## Computed data for films that contain silicon: band gap, electron affinity and ionisation energy

For 6 films that contain silicon, the table gives the band gap, electron affinity and ionisation energy as calculated with PBEsol in the unnamed code.

| crystal | crystal structure | film | band gap (eV) | electron affinity (eV) | ionisation energy (eV) |
|---|---|---|---|---|---|
| SiGe2Pb(100) | Pmn2_1 | 8.4 Å | 0.171 | 4.5 | 4.693 |
| SiGe(110) | zinc blende | 17.6 Å, H-capped | 0.733 | 3.6 | 4.377 |
| SiS2(110) | I-42d | 13.6 Å | 2.384 | 4.4 | 6.738 |
| Al2SiGeO7(010) | Cm | 7.8 Å | 2.888 | 4.5 | 7.412 |
| ZrSiO4(001) | I4_1/a | 13.1 Å | 4.130 | 3.3 | 7.448 |
| SiGeO4(110) | C222_1 | 15.0 Å | 4.194 | 4.1 | 8.290 |

As a tendency, a larger band gap is found together with a higher ionisation energy. Compared with SiGe(110), SiGe2Pb(100) has the higher ionisation energy (4.693 eV against 4.377 eV), yet its band gap is smaller, at 0.171 eV against 0.733 eV. SiGeO4(110) has the highest ionisation energy in the table (8.290 eV), and SiGe(110) has the lowest ionisation energy (4.377 eV). The 3 crystals that contain oxygen have a mean ionisation energy of 7.717 eV, the others one of 5.269 eV.